For this exercise we calculated the mean nearest-neighbour distance and surface energy of 9 films with (11-20) faces with PET-MAD-S 1.6, using UPET, and collected the results in the table.

```
crystal	crystal structure	film	mean nearest-neighbour distance (Å)	surface energy (J/m²)
AlGaB2N4(11-20)	P3m1	4.3 Å	1.58	1.3
GaInAsN(11-20)	P3m1	5.7 Å	2.07	0.7
WC(11-20)	WC type	7.3 Å	2.12	4.0
ZnHgSe2(11-20)	R3m	8.3 Å	2.47	0.3
ZnHgTeSe(11-20)	R3m	6.5 Å	2.51	0.3
In3As2P(11-20)	P3m1	6.5 Å	2.58	0.7
MgZnTe2(11-20)	P3m1	11.2 Å	2.66	0.3
Cd2TeSe(11-20)	P3m1	9.1 Å	2.66	0.2
Cd4Te3Se(11-20)	R3m	4.6 Å	2.70	0.2
```

Compare the mean nearest-neighbour distance with the surface energy: where the first is larger, the second is usually lower. The tendency does not hold for In3As2P(11-20) and ZnHgSe2(11-20). The mean nearest-neighbour distance of In3As2P(11-20) is larger, 2.58 Å against 2.47 Å, but its surface energy, 0.7 J/m², is higher than that of ZnHgSe2(11-20), 0.3 J/m². The mean nearest-neighbour distance is largest for Cd4Te3Se(11-20), at 2.70 Å, and smallest for AlGaB2N4(11-20), at 1.58 Å.